**Calculated mean nearest-neighbour distance and density of crystals that contain antimony**

For 9 crystals that contain antimony, the table gives the mean nearest-neighbour distance and density. These are calculated values, obtained with PBEsol in GPAW. Keep in mind that the mean atomic mass is simply worked out from the formula and is not an output of the calculations.

\begin{tabular}{lrrrr}
\hline
crystal & structure & mean nearest-neighbour distance (Å) & density (g/cm³) & mean atomic mass (u) \\
\hline
InSb & rock salt & 3.008 & 7.2 & 118.3 \\
Li2TaSbO6 & R-3 & 1.982 & 6.5 & 41.3 \\
KIn2SbC & P4mm & 2.566 & 4.9 & 80.5 \\
CuSbF4 & Cmmm & 2.148 & 4.9 & 43.5 \\
Ga2InSb2As & I-4m2 & 2.608 & 5.6 & 95.5 \\
KSbO3 & R-3 & 2.117 & 4.5 & 41.8 \\
BaCa2Sb2 & P-3m1 & 3.211 & 4.1 & 92.2 \\
SbO2 & C2/c & 2.000 & 6.7 & 51.3 \\
Al3GaSbAs3 & Imm2 & 2.487 & 4.2 & 62.1 \\
\hline
\end{tabular}

There is a general tendency for a larger mean nearest-neighbour distance to go with a higher mean atomic mass. Do not expect it to hold for every pair. Compare CuSbF4 with SbO2. The mean nearest-neighbour distance is 2.148 Å for CuSbF4 and 2.000 Å for SbO2, so CuSbF4 has the larger mean nearest-neighbour distance. Even so, its mean atomic mass is lower: 43.5 u against 51.3 u. At 3.211 Å, BaCa2Sb2 tops the table in mean nearest-neighbour distance, while Li2TaSbO6 sits at the bottom with 1.982 Å.